Germanium-doped crystals: change in volume per atom, substitution energy and distance to the site's neighbours

The table below lists 9 germanium-doped crystals with their change in volume per atom, substitution energy and distance to the site's neighbours. All values were calculated with PET-OMat-S in UPET.

```
crystal   crystal structure                                                                defect  change in volume (%)  substitution energy (eV)  mean distance to neighbours (Å)
BaSi2                P4_332                                            Ge-doped, cell of 48 atoms                   0.3                     -0.18                           2.5401
Al2AsP                 P3m1  Ge-doped, +1.2% biaxial strain in the (0001) plane, cell of 36 atoms                   0.6                      1.80                           2.4506
ZrSiO4             I4_1/amd                                            Ge-doped, cell of 36 atoms                   1.3                      3.72                           1.7470
GaInP2                   Pm                                            Ge-doped, cell of 24 atoms                   1.2                      1.40                           2.5148
Al3Cu                 P-3m1                                            Ge-doped, cell of 36 atoms                   0.5                      0.46                           2.8025
Nb4AsP3                  Cc                                            Ge-doped, cell of 32 atoms                   0.7                      1.57                           2.6376
Ta2O5                  C2/c                                            Ge-doped, cell of 28 atoms                  -1.5                      6.66                           1.9480
MnAl                 P4/mmm                                            Ge-doped, cell of 32 atoms                  -0.2                      0.41                           2.6604
TaAl5Rh4             P4/mmm                                            Ge-doped, cell of 40 atoms                   0.4                      1.72                           2.5882
```

If you compare pairs of crystals, the one with the higher substitution energy mostly has the smaller distance to the site's neighbours. An example that breaks the pattern: Ge-doped Al3Cu (substitution energy 0.46 eV, distance to the site's neighbours 2.8025 Å) and Ge-doped BaSi2 (substitution energy -0.18 eV, distance to the site's neighbours 2.5401 Å). Although the substitution energy of Ge-doped Al3Cu is higher, its distance to the site's neighbours is larger. A further counterexample: Ge-doped TaAl5Rh4 has a higher substitution energy than Ge-doped GaInP2 (1.72 eV and 1.40 eV), yet the distance to the site's neighbours of Ge-doped TaAl5Rh4 is larger, at 2.5882 Å against 2.5148 Å for Ge-doped GaInP2. Ge-doped Al3Cu comes out on top in distance to the site's neighbours, at 2.8025 Å, while Ge-doped ZrSiO4 sits at the bottom with 1.7470 Å. The defect energies are for neutral defects, with atoms exchanged with the pure elements.